## Calculated formation energy and volume per atom across crystals of space group P6_3mc

In what follows, 14 crystals of space group P6_3mc are compared by their formation energy and volume per atom, all calculated with PET-OMat-S in UPET.

| crystal | formation energy (eV/atom) | volume per atom (Å³) |
|---|---|---|
| Ge3C | 0.5475 | 17.602 |
| Si2PbC3 | 0.5438 | 12.987 |
| WSiC2 | 0.2824 | 11.719 |
| MoSiC2 | 0.2611 | 11.616 |
| Si2SnC3 | 0.2294 | 12.393 |
| TaAlC2 | -0.0275 | 13.264 |
| Si2GeC3 | -0.0409 | 11.033 |
| AlGa2Sb3 | -0.1386 | 30.111 |
| TiVWC | -0.1769 | 13.323 |
| ScAuGe | -0.7287 | 19.007 |
| YAuSn | -0.8451 | 23.866 |
| MgTe | -0.8814 | 34.524 |
| HfTiSbP | -0.9384 | 19.451 |
| Na6ZnSe4 | -1.0228 | 25.111 |

- A higher formation energy is, for the most part, accompanied by a smaller volume per atom.
- Against this tendency, Ge3C has a higher formation energy than Si2GeC3 (0.5475 eV/atom against -0.0409 eV/atom) but a larger volume per atom (17.602 Å³ against 11.033 Å³).
- AlGa2Sb3 and HfTiSbP likewise run against the tendency, since AlGa2Sb3 combines a higher formation energy (-0.1386 eV/atom versus -0.9384 eV/atom for HfTiSbP) with a volume per atom of 30.111 Å³, which is larger than the 19.451 Å³ found for HfTiSbP.